We calculate the surface energy and mean nearest-neighbour distance of 11 films with (001) faces with SevenNet-l3i5 in SevenNet and collect the values in the table below.

```
crystal         crystal structure    film  surface energy (J/m²)  mean nearest-neighbour distance (Å)
CdO(001)                rock salt  14.1 Å                   0.52                                2.373
NbAlO4(001)                  C2/m   6.2 Å                   0.66                                1.884
MnS2(001)                    Pa-3  10.9 Å                   0.73                                2.298
VF2(001)                   rutile   6.6 Å                   1.00                                2.052
Ti3Sn2Sb2(001)               C2/m  16.1 Å                   1.00                                2.803
HfO2(001)                  P2_1/c   5.3 Å                   1.10                                1.984
ZrN(001)                rock salt  13.8 Å                   1.19                                2.244
HfN(001)                rock salt   6.8 Å                   1.38                                2.221
NbC(001)                rock salt  11.1 Å                   1.58                                2.179
Pt(001)                       fcc   4.0 Å                   1.80                                2.717
Ni2Mo(001)                   Immm  15.2 Å                   2.56                                2.519
```

The mean nearest-neighbour distance peaks at 2.803 Å for Ti3Sn2Sb2(001) and bottoms out at 1.884 Å for NbAlO4(001). The table reveals no clear link between the surface energy and the mean nearest-neighbour distance.